We calculated the density of states near the Fermi level and mean nearest-neighbour distance of 18 films that contain nickel. The method was PBEsol, and the program was Quantum ESPRESSO. The results fill the table below.

```
crystal,crystal structure,film,DOS within 0.2 eV of the Fermi level (states/eV per atom),mean nearest-neighbour distance (Å)
CoNi2Si6(001),Immm,22.6 Å,0.2,2.296
NiPdSi2(001),P2_1/m,11.7 Å,0.4,2.306
NiIrSi2(110),Pmm2,6.7 Å,0.4,2.323
Al4Ni3Pt(100),Cmmm,14.6 Å,0.4,2.472
Al3Ni(11-20),R-3m,5.7 Å,0.5,2.463
LaMg2Ni(001),Cmcm,16.5 Å,0.6,2.742
MnNi2Ge(110),Heusler,6.1 Å,0.6,2.423
SrCaNi4As4(010),C2/m,6.1 Å,0.6,2.436
LaNi2SiGe(110),I4mm,8.2 Å,0.7,2.407
MnNiTe2(11-20),R-3m,7.6 Å,0.7,2.583
NiO(001),rock salt,6.1 Å,0.9,2.003
AlNiCuRh(110),Pmm2,4.3 Å,1.0,2.498
Fe2Ni(110),Cmme,5.8 Å,1.1,2.352
Fe3Ni2(110),–,"8 Å, Fe at the surface",1.1,2.333
CoNi(001),Pmmn,8.5 Å,1.3,2.364
CoNiPt(010),Imm2,3.6 Å,1.5,2.422
Ni2Pt(001),–,"10 Å, Pt at the surface",1.6,2.447
Ni3Pd2(100),–,"7 Å, Pd at the surface",1.7,2.481
```

Does the mean nearest-neighbour distance follow the density of states near the Fermi level here? Not in any clear way. LaMg2Ni(001) has the largest mean nearest-neighbour distance in the table, at 2.742 Å. NiO(001) has the smallest, at 2.003 Å.